We calculated the minimum optical phonon frequency, mean nearest-neighbour distance, density and maximum zone-centre phonon frequency without LO shift of 12 crystals of space group Fm-3m that contain tungsten with PET-OMat-S, using UPET, and collected the results in the table below.

```
crystal    min. optical phonon at Γ (cm⁻¹)  mean nearest-neighbour distance (Å)  density (g/cm³)  max. phonon at Γ, no LO shift (cm⁻¹)
CoWPb2O6                            −121.9                                 2.15            9.470                                   799
Sr2PdWO6                            −182.8                                 2.15            6.790                                   819
K2NaWF6                              −80.0                                 2.32            3.981                                   529
Co7W                                  92.1                                 2.52           10.938                                   270
Sr2CoWS6                            −136.1                                 2.55            4.824                                   427
FeW3                                 129.7                                 2.68           17.031                                   193
Sr2FeWSe6                            −86.3                                 2.70            5.886                                   250
Rh7W                                  86.7                                 2.72           13.193                                   236
WMo3                                 165.7                                 2.74           12.326                                   223
Ir7W                                  88.5                                 2.75           21.674                                   192
AgW3                                  93.4                                 2.77           16.654                                   178
Pd7W                                  22.8                                 2.78           12.678                                   218
```

As a rule, a higher minimum optical phonon frequency comes with a lower maximum zone-centre phonon frequency without LO shift here, with some exceptions. Co7W and Pd7W go against this. Co7W has the higher minimum optical phonon frequency (92.1 cm⁻¹ against 22.8 cm⁻¹), yet its maximum zone-centre phonon frequency without LO shift is higher (270 cm⁻¹ against 218 cm⁻¹). Crystals that contain strontium (3 of them) average −135.1 cm⁻¹ in minimum optical phonon frequency, against 53.0 cm⁻¹ for the remainder. Negative values in the table are imaginary frequencies. Where one shows up, the structure is not stable as given.